Substitution energy and gap between filled and empty levels calculated for point defects in crystals that contain platinum

The following table reports calculated substitution energy and gap between filled and empty levels for 9 point defects in crystals that contain platinum, obtained with PBEsol in VASP 6.6.1.

\begin{tabular}{lrrrr}
\hline
crystal & crystal structure & defect & substitution energy (eV) & gap between filled and empty levels (eV) \\
\hline
TiPtSi & Pnma & In-doped, cell of 24 atoms & 2.51 & 0.0 \\
PtN2 & Pa-3 & Au-doped, cell of 24 atoms & 2.80 & 0.0 \\
PtS & P4\_2/mmc & P-doped, +1.5\% biaxial strain in the (001) plane, cell of 32 atoms & 0.60 & 0.0 \\
ZrTiPt2Si2 & Pmn2\_1 & Sn-doped, cell of 24 atoms & 1.76 & 0.0 \\
Cs2PtIBr3 & Amm2 & Te-doped, cell of 28 atoms & 1.83 & 0.1 \\
Rb2PtCl4 & P4/mmm & Au-doped, cell of 28 atoms & 0.68 & 0.3 \\
ScPtSb & half-Heusler & Ni-doped, cell of 24 atoms & 0.87 & 0.5 \\
Ti4Pt4SiGe3 & Amm2 & Zr-doped, cell of 24 atoms & -0.18 & 0.9 \\
KPt2S3 & R-3m & Se-doped, cell of 24 atoms & 0.22 & 1.1 \\
\hline
\end{tabular}

For the majority of entries, a crystal whose substitution energy is higher than that of another has a smaller gap between filled and empty levels. This trend is not without exceptions. Te-doped Cs2PtIBr3 has a higher substitution energy than P-doped PtS (1.83 eV against 0.60 eV), yet its gap between filled and empty levels is larger (0.1 eV against 0.0 eV). The substitution energy ranges from -0.18 eV for Zr-doped Ti4Pt4SiGe3 to 2.80 eV for Au-doped PtN2.